Take 12 crystals of space group C2/m. Their bulk modulus, minimum optical phonon frequency and mean nearest-neighbour distance were worked out with MACE-MPA-0 in MACE, and that is what the table shows.

<table>
<tr><th>crystal</th><th>bulk modulus (GPa)</th><th>min. optical phonon at Γ (cm⁻¹)</th><th>mean nearest-neighbour distance (Å)</th></tr>
<tr><td>KHgTe</td><td>16.4</td><td>33.38</td><td>3.1033</td></tr>
<tr><td>Ti2Mo5</td><td>240.6</td><td>132.55</td><td>2.7128</td></tr>
<tr><td>V2TeSe</td><td>64.3</td><td>-47.84</td><td>2.5612</td></tr>
<tr><td>CoNi2Pd</td><td>192.2</td><td>122.36</td><td>2.5185</td></tr>
<tr><td>Ta4Co7Cu</td><td>231.0</td><td>49.42</td><td>2.5096</td></tr>
<tr><td>SrHfNi4Si4</td><td>121.0</td><td>76.40</td><td>2.4176</td></tr>
<tr><td>CoNiRu2Si8</td><td>175.4</td><td>85.74</td><td>2.3289</td></tr>
<tr><td>Co2NiSn2S2</td><td>97.7</td><td>64.15</td><td>2.3186</td></tr>
<tr><td>Sc7AlN8</td><td>205.4</td><td>151.46</td><td>2.2100</td></tr>
<tr><td>KZr2BiO6</td><td>87.2</td><td>-58.03</td><td>2.1220</td></tr>
<tr><td>ZrSiSn2O8</td><td>189.7</td><td>72.15</td><td>1.9236</td></tr>
<tr><td>HfSiSn2O8</td><td>194.7</td><td>100.69</td><td>1.9189</td></tr>
</table>

Looking across the table, a higher bulk modulus tends to come with a higher minimum optical phonon frequency. An exception is Ta4Co7Cu: its bulk modulus is higher than that of CoNiRu2Si8 (231.0 GPa against 175.4 GPa), yet its minimum optical phonon frequency is lower (49.42 cm⁻¹ against 85.74 cm⁻¹). Ti2Mo5 comes out with the highest bulk modulus in the table, 240.6 GPa, while KHgTe has the lowest, 16.4 GPa.

Keep in mind that the table lists imaginary frequencies as negative ones. Whenever one appears, the structure is unstable in the form we gave it.